## Crystals that contain indium: elastic constant C11 and bulk modulus

This table covers 7 crystals that contain indium. Its columns give the elastic constant C11 and bulk modulus. The numbers come from PET-MAD-S 1.6+D3(BJ) calculations run in UPET.

```json
[
  {"crystal": "InSbI6 (R3)", "C11 (GPa)": 28.9, "bulk modulus (GPa)": 12.9},
  {"crystal": "In2TeSe (P3m1)", "C11 (GPa)": 61.4, "bulk modulus (GPa)": 27.0},
  {"crystal": "GaInAs2 (P-4m2)", "C11 (GPa)": 108.8, "bulk modulus (GPa)": 60.4},
  {"crystal": "InAlSb2 (P-4m2)", "C11 (GPa)": 83.0, "bulk modulus (GPa)": 47.9},
  {"crystal": "Al2InF9 (P4/mmm)", "C11 (GPa)": 287.2, "bulk modulus (GPa)": 117.7},
  {"crystal": "GaIn3Se4 (P3m1)", "C11 (GPa)": 73.0, "bulk modulus (GPa)": 29.8},
  {"crystal": "YScInN3 (I4mm)", "C11 (GPa)": 349.1, "bulk modulus (GPa)": 178.6}
]
```

Let us start with the elastic constant C11. YScInN3 has the highest elastic constant C11 in the table, at 349.1 GPa. InSbI6 has the lowest, at 28.9 GPa. The elastic constant C11 and the bulk modulus put the crystals in the same order. Not one crystal is out of place.